### Minimum direct gaps of crystals of three elements

Here are the minimum direct gaps of 9 crystals of three elements, as obtained from HSE06@PBE calculations with GPAW 26.7.0. The crystal structures were relaxed with PBEsol beforehand, and these calculations use those geometries. The mean atomic mass column needs no calculation, since it is fixed by the formula.

```
crystal	structure	minimum direct gap (eV)	mean atomic mass (u)
Sr3GeTe	P3m1	1.05	93
Zr3HfSe8	Pm	1.46	90
Al3Sb2P	I-4m2	1.47	59
GaAl3As4	Amm2	1.87	56
SrMg2As2	P-3m1	2.35	57
BaGeO3	Amm2	2.82	52
Hf3SnO8	Pmm2	4.51	65
Mg2ZnO3	Pmmm	4.52	27
RbGaH4	I-4m2	4.92	27
```

The minimum direct gap and the mean atomic mass tend to move in opposite directions in this table. Hf3SnO8 and GaAl3As4 go against this: the minimum direct gap of Hf3SnO8 is larger (4.51 eV against 1.87 eV), yet its mean atomic mass is higher (65 u against 56 u).

Zr3HfSe8 and Al3Sb2P have nearly the same minimum direct gap (1.46 eV and 1.47 eV), but clearly different mean atomic masses: 90 u and 59 u. Sr3GeTe sits at the low end with a minimum direct gap of 1.05 eV, and RbGaH4 at the high end with 4.92 eV.